Crystals that contain niobium: formation energy, shear modulus, mean nearest-neighbour distance and elastic constant C13

Calculation setup: rVV10, code unnamed. The table gives formation energy, shear modulus, mean nearest-neighbour distance and elastic constant C13 for 9 crystals that contain niobium.

| crystal | formation energy (eV/atom) | shear modulus (GPa) | mean nearest-neighbour distance (Å) | C13 (GPa) |
|---|---|---|---|---|
| NbReMo2S8 (P-6m2) | −0.859 | 26.2 | 2.4490 | 12.33 |
| NbS2 (P6_3/mmc) | −1.164 | 20.5 | 2.5045 | 12.81 |
| NbVS4 (P-6m2) | −1.062 | 23.3 | 2.4484 | 13.10 |
| Nb3SnS8 (P-3m1) | −0.932 | 26.8 | 2.5171 | 13.81 |
| NbW3Se8 (P-6m2) | −0.535 | 30.2 | 2.5892 | 13.95 |
| Ta3NbS8 (P-3m1) | −1.144 | 29.9 | 2.4976 | 14.69 |
| NbSbS4 (P-6m2) | −0.539 | 15.6 | 2.6068 | 16.04 |
| NbWTe4 (P-6m2) | −0.163 | 23.2 | 2.8041 | 16.56 |
| NbTeSe (P-3m1) | −0.550 | 22.0 | 2.7256 | 19.69 |

As a rule, mean nearest-neighbour distance and elastic constant C13 go up together here: a larger mean nearest-neighbour distance mostly comes with a higher elastic constant C13. The tendency breaks for Nb3SnS8 and Ta3NbS8. Although the mean nearest-neighbour distance of Nb3SnS8 (2.5171 Å) is larger than that of Ta3NbS8 (2.4976 Å), the elastic constant C13 of Nb3SnS8 (13.81 GPa) is lower than that of Ta3NbS8 (14.69 GPa). The highest elastic constant C13 in the table belongs to NbTeSe (19.69 GPa), the lowest to NbReMo2S8 (12.33 GPa).